### Table of ionisation energy, band gap and electron affinity for films that contain sulfur

Listed here are 16 films that contain sulfur together with their ionisation energy, band gap and electron affinity, as calculated in GPAW at the PBE level. The crystal structures were relaxed beforehand with PBEsol.

```json
[
  {"crystal": "MgCdSeS(11-20)", "crystal structure": "P3m1", "film": "4.2 Å", "ionisation energy (eV)": 6.395, "band gap (eV)": 2.946, "electron affinity (eV)": 3.449},
  {"crystal": "Si2CSO(010)", "crystal structure": "Cc", "film": "6.2 Å", "ionisation energy (eV)": 6.177, "band gap (eV)": 3.674, "electron affinity (eV)": 2.503},
  {"crystal": "BiSI(010)", "crystal structure": "Pnma", "film": "4.2 Å", "ionisation energy (eV)": 6.113, "band gap (eV)": 2.372, "electron affinity (eV)": 3.741},
  {"crystal": "LiZnPS4(100)", "crystal structure": "I-4", "film": "5.7 Å", "ionisation energy (eV)": 6.100, "band gap (eV)": 2.739, "electron affinity (eV)": 3.361},
  {"crystal": "RbSO2F(001)", "crystal structure": "P2_1/m", "film": "6.8 Å", "ionisation energy (eV)": 6.038, "band gap (eV)": 4.416, "electron affinity (eV)": 1.623},
  {"crystal": "BeCdSeS(11-20)", "crystal structure": "R3m", "film": "7.7 Å", "ionisation energy (eV)": 6.029, "band gap (eV)": 2.323, "electron affinity (eV)": 3.706},
  {"crystal": "Zn5SeS4(010)", "crystal structure": "Cm", "film": "3.8 Å", "ionisation energy (eV)": 5.998, "band gap (eV)": 3.035, "electron affinity (eV)": 2.963},
  {"crystal": "ZrTiS4(010)", "crystal structure": "P2_1/m", "film": "7.3 Å", "ionisation energy (eV)": 5.986, "band gap (eV)": 0.969, "electron affinity (eV)": 5.018},
  {"crystal": "HfSnS4(110)", "crystal structure": "Imma", "film": "5.1 Å", "ionisation energy (eV)": 5.963, "band gap (eV)": 1.147, "electron affinity (eV)": 4.816},
  {"crystal": "Cd5SeS4(100)", "crystal structure": "Imm2", "film": "6.2 Å", "ionisation energy (eV)": 5.826, "band gap (eV)": 1.784, "electron affinity (eV)": 4.042},
  {"crystal": "ZnCd2SeS2(010)", "crystal structure": "Imm2", "film": "18.2 Å", "ionisation energy (eV)": 5.751, "band gap (eV)": 1.401, "electron affinity (eV)": 4.350},
  {"crystal": "BaHfS3(11-20)", "crystal structure": "P3m1", "film": "4.4 Å", "ionisation energy (eV)": 5.388, "band gap (eV)": 2.813, "electron affinity (eV)": 2.575},
  {"crystal": "NaBiSeS(11-20)", "crystal structure": "R3m", "film": "4.1 Å", "ionisation energy (eV)": 4.809, "band gap (eV)": 2.118, "electron affinity (eV)": 2.691},
  {"crystal": "Te8S(100)", "crystal structure": "C2", "film": "3.7 Å", "ionisation energy (eV)": 4.696, "band gap (eV)": 1.046, "electron affinity (eV)": 3.649},
  {"crystal": "CaPbS2(11-20)", "crystal structure": "R-3m", "film": "8.1 Å", "ionisation energy (eV)": 4.414, "band gap (eV)": 1.900, "electron affinity (eV)": 2.514},
  {"crystal": "BaSnS2(010)", "crystal structure": "P2_1/c", "film": "6.0 Å", "ionisation energy (eV)": 3.872, "band gap (eV)": 1.993, "electron affinity (eV)": 1.879}
]
```

There is a broad tendency for the band gap to fall as the electron affinity rises, with some exceptions. The tendency does not hold for MgCdSeS(11-20) and BaSnS2(010). Although MgCdSeS(11-20) has a larger electron affinity (3.449 eV, against 1.879 eV for BaSnS2(010)), its band gap of 2.946 eV is larger than the 1.993 eV of BaSnS2(010). Comparing BiSI(010) with CaPbS2(11-20) gives a further exception. Although the electron affinity is larger for BiSI(010) (3.741 eV) than for CaPbS2(11-20) (2.514 eV), the band gap of BiSI(010) (2.372 eV) is larger than that of CaPbS2(11-20) (1.900 eV).